For 10 crystals that contain scandium, the table gives volume per atom, density and formation energy. The values come from PBEsol calculations that I run in VASP 6.6.1. The mean atomic mass is not a calculated result. It follows from the formula alone.

| crystal | structure | mean atomic mass (u) | volume per atom (Å³) | density (g/cm³) | formation energy (eV/atom) |
|---|---|---|---|---|---|
| ScTaNbAlO8 | P2 | 39.48 | 10.81 | 6.064 | −3.093 |
| ScAl2GaO6 | Pm | 26.46 | 10.38 | 4.233 | −2.876 |
| ScAlGaInO6 | R3 | 35.25 | 10.60 | 5.520 | −2.540 |
| Sc2NiSnO6 | P-6m2 | 36.33 | 11.69 | 5.159 | −2.335 |
| YSc7N8 | P2/m | 32.23 | 11.58 | 4.622 | −2.040 |
| ScTiN2 | P3m1 | 30.21 | 10.14 | 4.948 | −2.031 |
| Y2Sc4GaN7 | I4mm | 37.53 | 12.04 | 5.177 | −1.666 |
| YSc3GaN5 | R3m | 36.35 | 11.43 | 5.280 | −1.616 |
| Sc5MnAl2C2 | I4/mmm | 35.77 | 16.69 | 3.559 | −0.486 |
| ScNi5 | P6/mmm | 56.40 | 12.33 | 7.596 | −0.286 |

ScTiN2 has the smallest volume per atom, 10.14 Å³, and Sc5MnAl2C2 the largest, 16.69 Å³. I see a tendency for the formation energy to be higher in crystals whose volume per atom is larger. ScTaNbAlO8 and ScTiN2 go against this: ScTaNbAlO8 has the larger volume per atom (10.81 Å³ against 10.14 Å³), yet its formation energy is lower, −3.093 eV/atom against −2.031 eV/atom.